### Crystals of three elements compared by minimum direct gap and mean nearest-neighbour distance

Values of minimum direct gap and mean nearest-neighbour distance were computed with BEEF-vdW in VASP for 11 crystals of three elements. They are listed below.

```
crystal,minimum direct gap (eV),mean nearest-neighbour distance (Å)
KTaO3 (R-3),4.634,2.0907
ZnCd5Se6 (P3m1),0.503,2.6534
Ge2N2O (Cmc2_1),2.757,1.8088
AgGaS2 (I-42d),1.081,2.3909
CuBiS2 (I-42d),0.586,2.4636
CdSiP2 (I-42d),1.579,2.3520
TiFe2Si (Heusler),0.442,2.4638
LaGaO3 (cubic perovskite),3.425,2.1258
Hf2GeN4 (I-42d),1.843,1.9317
SrZrN2 (R-3m),0.874,2.3822
HfSiSe4 (I4_1/amd),0.874,2.3727
```

- The largest mean nearest-neighbour distance in the table is that of ZnCd5Se6, 2.6534 Å, and the smallest is that of Ge2N2O, 1.8088 Å.
- For most crystals in the table, a larger minimum direct gap corresponds to a smaller mean nearest-neighbour distance.
- KTaO3 has a larger minimum direct gap than Ge2N2O (4.634 eV against 2.757 eV), but its mean nearest-neighbour distance is larger (2.0907 Å against 1.8088 Å).
- The same kind of exception occurs for LaGaO3 and Hf2GeN4. Although LaGaO3 has the larger minimum direct gap of the two (3.425 eV against 1.843 eV), its mean nearest-neighbour distance is larger: 2.1258 Å against 1.9317 Å.